Below are band gap, effective hole mass and effective electron mass for 7 crystals of space group Cm, as obtained from calculations with vdW-DF-C09 in SIESTA 5.4.2. Prior to these calculations, all structures had been relaxed with PBEsol. The mean atomic mass follows directly from the composition and is not a calculation result.

```
crystal,band gap (eV),hole mass (mₑ),mean atomic mass (u),electron mass (mₑ)
Mg2GeSe2O2,0.6,1.23,44,0.270
Cd6Te2Se3S,0.6,0.19,100,0.061
Cd6TeSe3S2,0.7,0.20,92,0.073
AlIn3As2P2,0.7,0.13,73,0.057
Mg4Te3Se,2.2,0.52,70,0.205
ZrTi3O8,2.3,2.72,30,0.644
Mg2TeSe,2.2,0.56,64,0.198
```

The effective electron mass ranges from 0.057 mₑ for AlIn3As2P2 to 0.644 mₑ for ZrTi3O8. Crystals with a larger effective hole mass tend to have a larger effective electron mass as well. Compared with Mg4Te3Se, Mg2TeSe has a larger effective hole mass (0.56 mₑ against 0.52 mₑ) but a smaller effective electron mass (0.198 mₑ against 0.205 mₑ), contrary to the tendency. The mean effective electron mass is 0.134 mₑ among the 4 crystals that contain tellurium and 0.324 mₑ among the rest.